The 8 crystals that contain oxygen in the table are listed with their band gap and refractive index. These were obtained from calculations with AK13 in VASP 6.6.1. The crystal structures had been relaxed with PBEsol beforehand. The mean atomic mass comes from the formula alone, not from the calculations.

```
crystal            band gap (eV)  long-wavelength refractive index  mean atomic mass (u)
Ba2TiPbO6 (Fm-3m)           1.84                               2.4                  62.6
Ba2ZrTiO6 (Fm-3m)           2.90                               2.3                  51.0
Ba2HfTiO6 (Fm-3m)           2.99                               2.2                  59.7
Ba2TiSnO6 (Fm-3m)           3.31                               2.2                  53.7
LiGaO2 (R-3m)               5.28                               1.8                  27.2
Li3AlGa2O6 (C2/m)           5.78                               1.8                  23.6
Li3Al2GaO6 (C2/m)           6.56                               1.7                  20.0
LiAlO2 (R-3m)               8.21                               1.7                  16.5
```

Averaged over the 4 crystals that contain titanium, the refractive index is 2.3. Averaged over the others, it is 1.8. A larger band gap generally goes with a lower refractive index.